### Computed gap between filled and empty levels and maximum atomic spin moment of selected point defects in crystals that contain sodium

Values of gap between filled and empty levels and maximum atomic spin moment were computed with HSE06 in the unnamed plane-wave code for 7 point defects in crystals that contain sodium. They are listed below. The calculations used crystal structures relaxed with PBEsol.

| crystal | crystal structure | defect | gap between filled and empty levels (eV) | max. spin moment of an atom (μB) |
|---|---|---|---|---|
| KNaTa2O6 | P4/mmm | N-doped, cell of 40 atoms | 1.99 | 0.6 |
| Na6BrCl5 | C2/m | Na vacancy (next to 1 Br and 5 Cl), cell of 35 atoms | 0.00 | 0.3 |
| Na4CuPdF8 | P-1 | F vacancy (site 3 of 4), cell of 27 atoms | 2.51 | 0.8 |
| Na3Ag2Cl5 | Immm | Ag vacancy, cell of 29 atoms | 0.17 | 0.2 |
| Na3VO4 | I-42m | Hf-doped, +2.4% biaxial strain in the (001) plane, cell of 32 atoms | 0.66 | 0.2 |
| NaLiCr2F8 | Immm | Pb-doped, cell of 36 atoms | 0.83 | 2.4 |
| NaTi2BiO6 | R3 | 25% Nb | 0.00 | 0.2 |

Crystals with a larger maximum atomic spin moment mostly also have a larger gap between filled and empty levels. The Na vacancy in Na6BrCl5 has a larger maximum atomic spin moment than Hf-doped Na3VO4 (0.3 μB against 0.2 μB), but its gap between filled and empty levels is smaller (0.00 eV against 0.66 eV).